### Minimum direct gap, electron affinity and ionisation energy of sheets that contain sulfur

Calculated minimum direct gap, electron affinity and ionisation energy for 6 sheets that contain sulfur. Method PBE+D3(BJ), program PySCF.

| crystal | form | minimum direct gap (eV) | electron affinity (eV) | ionisation energy (eV) |
|---|---|---|---|---|
| Sn2Se3S | 2 layers | 0.9 | 5.501 | 6.2 |
| SnS2 | single layer | 1.9 | 5.256 | 6.8 |
| InS | turned 180°, S over a hollow | 1.3 | 4.896 | 6.2 |
| GaInSeS | 3 layers | 1.0 | 4.708 | 5.6 |
| GeS2 | 2 layers | 1.5 | 4.426 | 5.7 |
| GaS | 2 layers | 2.1 | 3.940 | 6.0 |

The largest electron affinity belongs to Sn2Se3S (5.501 eV) and the smallest to GaS (3.940 eV). In most rows a higher ionisation energy goes with a larger electron affinity. GaS vs GaInSeS: the ionisation energy of GaS is higher (6.0 eV vs 5.6 eV), its electron affinity smaller (3.940 eV vs 4.708 eV). Contrary to the trend.